We take 12 crystals with the wurtzite structure and compare their lattice parameter a and band gap, calculated with vdW-DF-cx using VASP.

```
crystal  a (Å)  band gap (eV)
MgTe     4.573            2.5
SiSn     4.245            0.2
MgSe     4.231            2.6
CdS      4.146            1.1
AlP      3.868            1.9
ZnS      3.798            2.2
InN      3.548            0.0
HfN      3.461            0.0
ZnO      3.244            0.8
AlN      3.120            4.2
WN       2.885            0.0
BN       2.551            5.1
```

Knowing the band gap here tells you little about the lattice parameter a.